### Calculated defect formation energy and maximum shift of a host atom for carbon interstitials

The table below holds calculated values of defect formation energy and maximum shift of a host atom for 10 carbon interstitials. All of them come from MACE-MPA-0 runs in MACE 0.3.16.

| crystal | crystal structure | defect | defect formation energy (eV) | max. shift of a host atom (Å) |
|---|---|---|---|---|
| Zr2SnC | P6_3/mmc | C interstitial, cell of 33 atoms | 2.0 | 0.641 |
| Al | fcc | C interstitial, cell of 28 atoms | 1.0 | 0.074 |
| TiNbB4 | P6/mmm | C interstitial, cell of 25 atoms | 4.9 | 0.179 |
| Ta5Si3 | P6_3/mcm | C interstitial, cell of 33 atoms | -1.7 | 0.054 |
| ThZn4 | I4/mmm | C interstitial, −1.5% biaxial strain in the (001) plane, cell of 26 atoms | 1.4 | 0.209 |
| TiSiC2 | P3m1 | C interstitial, cell of 37 atoms | 1.3 | 0.545 |
| Al2Cu | C2/m | C interstitial, cell of 37 atoms | 1.0 | 0.230 |
| MnGa4 | Im-3m | C interstitial, cell of 31 atoms | 2.5 | 0.223 |
| Si3C | P3m1 | C interstitial, cell of 37 atoms | 0.4 | 1.047 |
| HfTa3C4 | R-3m | C interstitial, +3% biaxial strain in the (111) plane, cell of 33 atoms | 3.8 | 0.351 |

The C interstitial in Ta5Si3 shows the lowest defect formation energy, -1.7 eV, and the C interstitial in TiNbB4 the highest, 4.9 eV. The maximum shift of a host atom and the defect formation energy show no clear relation in this table. All defects here are neutral. Their energies assume that atoms are exchanged with the pure elements.